Crystals of four elements: electronic permittivity, Young's modulus and transverse speed of sound

For 10 crystals of four elements the table gives electronic permittivity, Young's modulus and transverse speed of sound, each value calculated at the PBE level with VASP 6.6.1.

```
crystal,structure,electronic relative permittivity,Young's modulus (GPa),transverse speed of sound (km/s)
SrTi2SnO6,Fm-3m,7.860,243.5,4.2
Ti2SnPbO6,P4mm,6.217,90.3,2.4
ScGaCu2O4,P-3m1,5.904,130.7,3.1
Mg2ZnCdSe4,P-42m,5.864,47.9,2.1
K2NbSbO6,Fm-3m,4.923,275.8,4.8
TaPbAsO6,P312,4.917,112.5,2.4
Ba2YNbO6,Fm-3m,4.801,196.8,3.6
BaCaZr2O6,Pmm2,4.573,155.8,3.4
Rb2KScH6,Fm-3m,3.003,30.8,2.4
Li8SiGeO8,Amm2,2.850,131.5,4.4
```

If you run down the column, K2NbSbO6 has the highest Young's modulus at 275.8 GPa, and Rb2KScH6 has the lowest at 30.8 GPa. There is a tendency here: where the Young's modulus is higher, the transverse speed of sound is usually higher too. Compare Ba2YNbO6 with Li8SiGeO8. The Young's modulus is higher for Ba2YNbO6 (196.8 GPa against 131.5 GPa), but the transverse speed of sound of Ba2YNbO6 is lower (3.6 km/s against 4.4 km/s). With Young's moduli of 130.7 GPa and 131.5 GPa, ScGaCu2O4 and Li8SiGeO8 are practically level, while their transverse speeds of sound, 3.1 km/s and 4.4 km/s, differ clearly.